The following table gives calculated values for the density, mean nearest-neighbour distance and maximum zone-centre phonon frequency without LO shift of 20 crystals of two elements. All values come from r2SCAN calculations performed in the unnamed code.

| crystal | structure | density (g/cm³) | mean nearest-neighbour distance (Å) | max. phonon at Γ, no LO shift (cm⁻¹) |
|---|---|---|---|---|
| TlCl | rock salt | 5.97 | 3.2181 | 74.8 |
| GaSn | I-4m2 | 6.78 | 2.8431 | 143.3 |
| TiAu4 | I4/m | 16.37 | 2.8088 | 202.1 |
| RuW | WC type | 16.07 | 2.7365 | 158.3 |
| Ga3Te4 | Fd-3m | 5.92 | 2.7254 | 181.7 |
| InAs | Pa-3 | 6.04 | 2.6167 | 214.6 |
| MgCu2 | cubic Laves | 5.97 | 2.6021 | 307.3 |
| Cu3Pd | Cu3Au type | 9.96 | 2.5966 | 242.5 |
| TaSi2 | P6_222 | 9.11 | 2.5663 | 409.6 |
| ScNi2 | cubic Laves | 6.72 | 2.5602 | 330.4 |
| AlW3 | Pm-3n | 15.64 | 2.5590 | 356.4 |
| ZrS2 | Pca2_1 | 4.25 | 2.5405 | 375.5 |
| TiGe | zinc blende | 4.06 | 2.5210 | 259.5 |
| Ni3Si | Cu3Au type | 8.15 | 2.4497 | 338.1 |
| ZrO | rock salt | 7.43 | 2.2878 | 395.6 |
| In4C3 | R-3m | 6.93 | 2.2338 | 542.7 |
| SnC | wurtzite | 6.76 | 2.1822 | 646.3 |
| Co3S4 | Fd-3m | 5.11 | 2.1580 | 412.3 |
| HfO2 | Pca2_1 | 10.47 | 2.0600 | 741.5 |
| Ga2O3 | R3m | 6.11 | 1.9411 | 720.4 |

The density and the mean nearest-neighbour distance show no evident connection across these crystals. A similar density does not imply a similar mean nearest-neighbour distance: GaSn and SnC have densities of 6.78 g/cm³ and 6.76 g/cm³ but mean nearest-neighbour distances of 2.8431 Å and 2.1822 Å. Of all the entries, TiAu4 shows the highest density (16.37 g/cm³) and TiGe the lowest (4.06 g/cm³).